The following table gives the lattice parameter c, band gap, lattice parameter b and volume per atom of 10 crystals of space group Pnnm. The values are results of r2SCAN+rVV10 calculations carried out in VASP.

| crystal | c (Å) | band gap (eV) | b (Å) | volume per atom (Å³) |
|---|---|---|---|---|
| RuP2 | 2.8886 | 0.6 | 5.890 | 14.48 |
| RuAs2 | 2.9909 | 0.6 | 6.192 | 16.75 |
| WSb2 | 3.0062 | 0.0 | 7.022 | 22.71 |
| RuSb2 | 3.2012 | 0.1 | 6.698 | 21.32 |
| FeS2 | 3.3691 | 1.3 | 5.388 | 13.37 |
| NiAs2 | 3.5421 | 0.0 | 5.759 | 16.13 |
| FeSe2 | 3.5704 | 0.7 | 5.744 | 16.30 |
| Mg2C3 | 3.6993 | 1.9 | 6.375 | 12.39 |
| RuSe2 | 3.7557 | 0.8 | 5.974 | 18.28 |
| FeTe2 | 3.8633 | 0.4 | 6.224 | 20.94 |

- Each step down the group gives a lower value of band gap: FeS2 1.3 eV, FeSe2 0.7 eV, FeTe2 0.4 eV.
- On the whole, the volume per atom is smaller where the band gap is larger.
- An exception is RuSe2: its band gap is larger than that of NiAs2 (0.8 eV against 0.0 eV), yet its volume per atom is larger (18.28 Å³ against 16.13 Å³).